The table lists the maximum atomic spin moments of 18 crystals of four elements. The values were calculated with vdW-DF-cx in SIESTA. All structures were first relaxed with r2SCAN. The values were then calculated on these structures. The mean atomic mass comes from the formula alone, not from the calculations.

| crystal | mean atomic mass (u) | max. spin moment of an atom (μB) |
|---|---|---|
| HfTi2MoO8 (Pmmm) | 41.51 | 1.412 |
| ScFeAu2O4 (C2/m) | 69.84 | 3.841 |
| TaNbV2O8 (C222) | 41.98 | 1.727 |
| FeRuBi2O6 (R3) | 67.09 | 3.701 |
| FeCo3Ni4B4 (Amm2) | 42.55 | 2.233 |
| SrCu2Pb3O6 (C2) | 77.69 | 0.001 |
| La2TiFeO6 (Fm-3m) | 47.75 | 3.527 |
| Sc2FeRuO6 (R3) | 34.28 | 3.626 |
| Fe3CoNi4B4 (Amm2) | 42.04 | 2.029 |
| Ni4WMo3O16 (C2) | 40.10 | 1.494 |
| Sr2NiWO6 (Fm-3m) | 51.38 | 1.591 |
| Sr2NiWO6 (I4/m) | 51.38 | 1.563 |
| AlFeBi2O6 (R3) | 59.68 | 3.939 |
| FeCoNi2B2 (Fmm2) | 42.30 | 2.044 |
| Co5IrWMo (Amm2) | 95.83 | 0.508 |
| Na4CuPdF8 (P-1) | 29.57 | 0.675 |
| HfTi2TaO8 (Pmmm) | 48.60 | 0.291 |
| La2TiNiO6 (Fm-3m) | 48.04 | 1.509 |

Of the crystals in the table, AlFeBi2O6 has the largest maximum atomic spin moment, at 3.939 μB. SrCu2Pb3O6 has the smallest, at 0.001 μB. In this table, the maximum atomic spin moment and the mean atomic mass show no clear relation.